10 films with (11-20) faces, band gap and surface energy. All values calculated with PBE in GPAW.

```
crystal           crystal structure   film  band gap (eV)  surface energy (J/m²)
GaInTe2(11-20)                 R-3m  4.3 Å            0.6                   0.12
ZnCdTeSe(11-20)                P3m1  4.4 Å            2.3                   0.18
CdTe(11-20)                wurtzite  7.0 Å            1.8                   0.19
NaBiS2(11-20)                  R-3m  4.1 Å            2.3                   0.23
KIn2AgSe2(11-20)              P-3m1  6.1 Å            0.0                   0.25
Al2BiAs(11-20)                 P3m1  8.6 Å            1.0                   0.34
Y2Se2S(11-20)                 P-6m2  8.8 Å            0.8                   0.60
Zr(11-20)                       hcp  4.8 Å            0.0                   1.65
HfSiC2(11-20)                  P3m1  5.0 Å            0.0                   1.79
Ir(11-20)                       hcp  6.9 Å            0.0                   2.81
```

The surface energy of Ir(11-20), 2.81 J/m², is the highest in the table. That of GaInTe2(11-20), 0.12 J/m², is the lowest. In most cases, the higher the surface energy, the smaller the band gap. NaBiS2(11-20) and GaInTe2(11-20) depart from this. The surface energy of NaBiS2(11-20) is higher (0.23 J/m² against 0.12 J/m²), but its band gap is larger (2.3 eV against 0.6 eV). Likewise, Y2Se2S(11-20) has a higher surface energy than KIn2AgSe2(11-20) (0.60 J/m² against 0.25 J/m²) and still a larger band gap (0.8 eV against 0.0 eV). The mean surface energy is 0.16 J/m² among the 3 crystals that contain tellurium and 1.10 J/m² among the others.